# Volume per atom, formation energy and band gap in crystals of space group Cm

The table lists volume per atom, formation energy and band gap for 8 crystals of space group Cm. All values were calculated with rVV10 in Quantum ESPRESSO 7.5.

| crystal | volume per atom (Å³) | formation energy (eV/atom) | band gap (eV) |
|---|---|---|---|
| AlB2PN2 | 13.734 | -0.61 | 1.46 |
| InB2PN2 | 14.792 | -0.21 | 0.47 |
| Bi2Te2Se | 34.493 | -0.25 | 0.25 |
| B3As | 12.899 | 0.63 | 0.00 |
| Sb3As | 30.842 | 0.05 | 0.00 |
| Bi4TeSe5 | 31.305 | -0.33 | 0.19 |
| GaB2PN2 | 13.794 | -0.40 | 1.45 |
| Bi3As | 32.795 | 0.07 | 0.00 |

- Sorting by formation energy brings out an inverse trend. A higher formation energy generally means a smaller band gap.
- The tendency does not always hold. For InB2PN2, the formation energy is higher than for Bi4TeSe5 (-0.21 eV/atom against -0.33 eV/atom), and still its band gap is larger (0.47 eV against 0.19 eV).
- Mean band gap: 1.13 eV for the 3 crystals that contain phosphorus, 0.09 eV for the others.
- AlB2PN2 1.46 eV, GaB2PN2 1.45 eV, InB2PN2 0.47 eV. Down the group, the band gap falls at each step.